Calculations with PBEsol+D3 in SIESTA supply the volume per atom, density and band gap of the 19 crystals that contain gallium shown below. The mean atomic mass is not a result of the calculations. It follows directly from the chemical formula. It is common for PBEsol+D3 to give band gaps smaller than measured ones.

```
crystal            volume per atom (Å³)  mean atomic mass (u)  density (g/cm³)  band gap (eV)
Ga3SbP2 (I-4m2)                  22.730                 65.48             4.78          0.524
GaCuO2 (R-3m)                    10.824                 41.32             6.34          0.928
Ga5Sb4N (I-4)                    23.807                 84.97             5.93          0.000
MgGa2GeN4 (Pmm2)                 11.672                 36.55             5.20          0.891
Ga4AsP3 (P-43m)                  20.724                 55.84             4.47          1.240
Ga3AlAs4 (P-4m2)                 22.826                 66.98             4.87          0.854
GaInSbP (Ima2)                   26.900                 84.32             5.21          0.000
GaInN2 (R3m)                     13.435                 53.14             6.57          0.251
GaBN2 (P-4m2)                     8.386                 27.14             5.37          3.043
Ga4SeS3 (Cm)                     21.810                 56.76             4.32          1.293
GaAlAs2 (Pmc2_1)                 22.785                 61.64             4.49          1.102
AlGa3Sb2P2 (Amm2)                24.205                 67.70             4.64          0.272
Ga3AlAs4 (I-42m)                 22.835                 66.98             4.87          0.898
GaAlN2 (P4/mmm)                   8.878                 31.18             5.83          1.031
Al2Ga3As5 (R3m)                  22.850                 63.77             4.63          0.917
GaIn6As7 (R3m)                   27.426                 91.65             5.55          0.000
GaIn3Se4 (P3m1)                  27.292                 91.26             5.55          0.178
Ga4Se3S (R3m)                    23.481                 68.48             4.84          0.891
Ga2O3 (C2/m)                     10.537                 37.49             5.91          2.111
```

The mean atomic mass of MgGa2GeN4 is 36.55 u, that of Ga3AlAs4 (I-42m) is 66.98 u, even though the two crystals hardly differ in band gap (0.891 eV and 0.898 eV). As a rule, the band gap and the mean atomic mass move in opposite directions in this table, although individual crystals may depart from this. Compare Ga3AlAs4 (I-42m) and GaInN2: the band gap is larger for Ga3AlAs4 (I-42m) (0.898 eV against 0.251 eV), whereas the mean atomic mass of Ga3AlAs4 (I-42m) is higher (66.98 u against 53.14 u). This does not follow the tendency. The mean band gap is 0.107 eV for the 4 crystals that contain indium, as against 1.066 eV for the rest of the table.